### Table of band gap, formation energy and isotopically pure lattice thermal conductivity at 300 K for crystals that contain aluminium

Below, 8 crystals that contain aluminium are listed together with their band gap, formation energy and isotopically pure lattice thermal conductivity at 300 K. All values were obtained from calculations with PBEsol in the unnamed plane-wave code.

```
crystal            band gap (eV)  formation energy (eV/atom)  lattice thermal conductivity at 300 K, single isotopes (W/(m K))
AlGa2In2As5 (R3m)           0.00                       -0.26                                                             14.91
AlGaIn2As4 (R3m)            0.00                       -0.26                                                             16.13
AlGaIn2Sb4 (R3m)            0.00                       -0.08                                                             10.96
GaAlSb2 (Pmn2_1)            0.43                       -0.11                                                             26.52
AlGaIn2P4 (R3m)             0.90                       -0.32                                                             32.52
AlGa3P4 (R3m)               1.45                       -0.45                                                             52.01
Al2GaInP4 (P-4m2)           1.46                       -0.43                                                             29.68
Sc2AlIn2N5 (C2/m)           1.51                       -0.93                                                              6.44
```

No consistent connection is found here between formation energy and isotopically pure lattice thermal conductivity at 300 K. In the series AlGaIn2P4 32.52 W/(m K), AlGaIn2As4 16.13 W/(m K), AlGaIn2Sb4 10.96 W/(m K), one element is replaced by the next one down its group, and the isotopically pure lattice thermal conductivity at 300 K falls at each step. The 3 crystals that contain phosphorus have a mean isotopically pure lattice thermal conductivity at 300 K of 38.07 W/(m K), against 14.99 W/(m K) for the remaining ones.